The Debye temperature, shear modulus, lattice parameter a and elastic constant C33 of crystals of space group I-4m2 that contain carbon

The table covers 6 crystals of space group I-4m2 that contain carbon. For each one it lists the Debye temperature, shear modulus, lattice parameter a and elastic constant C33, as calculated in the unnamed code with PBEsol.

| crystal | elastic Debye temperature (K) | shear modulus (GPa) | a (Å) | C33 (GPa) |
|---|---|---|---|---|
| Hf4CN2 | 406.70 | 113 | 4.5215 | 443 |
| Nb4CN2 | 637.14 | 158 | 4.3787 | 570 |
| TiWC | 454.53 | 108 | 4.2234 | 307 |
| VWC | 505.29 | 141 | 4.1654 | 284 |
| Si4PbC5 | 741.15 | 141 | 3.1906 | 318 |
| Si4GeC5 | 1017.98 | 178 | 3.1110 | 373 |

A larger lattice parameter a usually goes with a lower Debye temperature in this table. This is a tendency, and it has exceptions. Nb4CN2 and TiWC run against this: Nb4CN2 has the larger lattice parameter a (4.3787 Å against 4.2234 Å), yet its Debye temperature is higher (637.14 K against 454.53 K). The largest lattice parameter a in the table belongs to Hf4CN2, at 4.5215 Å, and the smallest to Si4GeC5, at 3.1110 Å.